Each row gives maximum gap near the Fermi level and defect formation energy for one of 11 sulfur vacancies in crystals that contain sulfur. The numbers were calculated with PBE+D3(BJ), using Quantum ESPRESSO.

```
crystal      crystal structure                                               defect  max. gap near the Fermi level (eV)  defect formation energy (eV)
SiSnSe2S2                   Pm  S vacancy (next to 2 Si and 1 Sn), cell of 23 atoms                                 0.4                         1.530
ZnIn2S4                    R3m           S vacancy (next to 4 In), cell of 27 atoms                                 0.8                         1.595
Sn2Se3S                   P3m1                          S vacancy, cell of 23 atoms                                 0.3                         1.608
Sn3SeS5                   P3m1            S vacancy (site 2 of 5), cell of 35 atoms                                 0.6                         1.759
Sn2SeS3                   P3m1            S vacancy (site 1 of 3), cell of 23 atoms                                 0.4                         1.829
Bi2Sb2Te3S3                R3m            S vacancy (site 3 of 3), cell of 29 atoms                                 0.3                         1.880
GaInS2                   P-6m2           S vacancy (next to 3 In), cell of 31 atoms                                 0.6                         2.088
InS                        R3m            S vacancy (site 1 of 2), cell of 27 atoms                                 0.9                         2.351
In2SeS                   P-3m1                          S vacancy, cell of 31 atoms                                 0.5                         2.520
CuBiSCl2                  Cmcm                          S vacancy, cell of 29 atoms                                 0.6                         2.858
GaInSeS                    R3m                          S vacancy, cell of 27 atoms                                 0.5                         3.373
```

The highest defect formation energy in the table belongs to the S vacancy in GaInSeS, at 3.373 eV. The lowest belongs to the S vacancy in SiSnSe2S2, at 1.530 eV. The table shows no clear link between defect formation energy and maximum gap near the Fermi level.

The S vacancy in ZnIn2S4 has a defect formation energy of 1.595 eV and the S vacancy in Sn2Se3S one of 1.608 eV. Their maximum gap near the Fermi level values, 0.8 eV and 0.3 eV, lie well apart. The mean defect formation energy is 1.681 eV for the 4 crystals that contain tin. It is 2.381 eV for all other entries.

We treat the defects as neutral. Defect energies refer to exchange of atoms with the pure elements.